Table of entropy at 298 K, Poisson's ratio and minimum optical phonon frequency for crystals that contain chromium

The data set covers 7 crystals that contain chromium. For each of them the entropy at 298 K, Poisson's ratio and minimum optical phonon frequency were calculated in VASP with PBEsol, and the results are listed in the table.

| crystal | entropy at 298 K (J/(K·mol of atoms)) | Poisson's ratio | min. optical phonon at Γ (cm⁻¹) |
|---|---|---|---|
| CrB (Cmcm) | 13.2 | 0.205 | 285.11 |
| TiCrC2 (R-3m) | 15.2 | 0.222 | 176.94 |
| Cr2B (I4/mcm) | 16.9 | 0.238 | 19.85 |
| Cr3Si (Pm-3n) | 19.6 | 0.242 | 216.73 |
| Cr3Ge (Pm-3n) | 23.2 | 0.260 | 161.09 |
| Cr3Sn (Pm-3n) | 26.9 | 0.306 | 93.66 |
| CaCrO4 (I4_1/amd) | 20.3 | 0.331 | 63.44 |

- Among the crystals listed, the highest Poisson's ratio belongs to CaCrO4 (0.331) and the lowest Poisson's ratio to CrB (0.205).
- Across the table, crystals with a higher entropy at 298 K tend to have a higher Poisson's ratio as well, although the trend is not strict.
- An example that runs the other way is Cr3Ge, whose entropy at 298 K of 23.2 J/(K·mol of atoms) is higher than the 20.3 J/(K·mol of atoms) of CaCrO4, while its Poisson's ratio, 0.260, is lower than the 0.331 found for CaCrO4.
- The Poisson's ratio increases throughout the series Cr3Si 0.242, Cr3Ge 0.260, Cr3Sn 0.306, in which only one element changes, going down its group.